### How crystals that contain tellurium compare in minimum direct gaps

For 9 crystals that contain tellurium, the minimum direct gaps were calculated with LDA in GPAW, and the table gathers the results. The atomic positions and cell shapes were taken from r2SCAN relaxations done beforehand. Mean atomic masses are fixed by the formula alone and are not outputs of the calculations.

| crystal | mean atomic mass (u) | minimum direct gap (eV) |
|---|---|---|
| TeO2 (P2_12_12_1) | 53.20 | 3.03 |
| Ga2TeSeS (Cc) | 75.62 | 1.75 |
| Sc3AgAs2Te2 (P-4m2) | 80.97 | 0.96 |
| MgZnTe2 (P3m1) | 86.22 | 1.12 |
| Zn2GaCuTe4 (I-42m) | 96.80 | 0.54 |
| GaInTeSe (Ima2) | 97.78 | 0.50 |
| Zn2Cd3HgTe6 (Cm) | 119.51 | 0.20 |
| ZnCd4HgTe6 (Pm) | 123.43 | 0.20 |
| Ge2Bi2Te5 (Cm) | 133.47 | 0.34 |

Sorting the table by minimum direct gap reveals a broad trend: crystals with a larger minimum direct gap mostly have a lower mean atomic mass. Ge2Bi2Te5 and Zn2Cd3HgTe6 do not fit the pattern. The minimum direct gap of Ge2Bi2Te5, 0.34 eV, is larger than that of Zn2Cd3HgTe6, 0.20 eV, but its mean atomic mass is higher: 133.47 u versus 119.51 u. Among the 4 crystals that contain zinc, the mean minimum direct gap is 0.52 eV, compared with 1.32 eV among the others.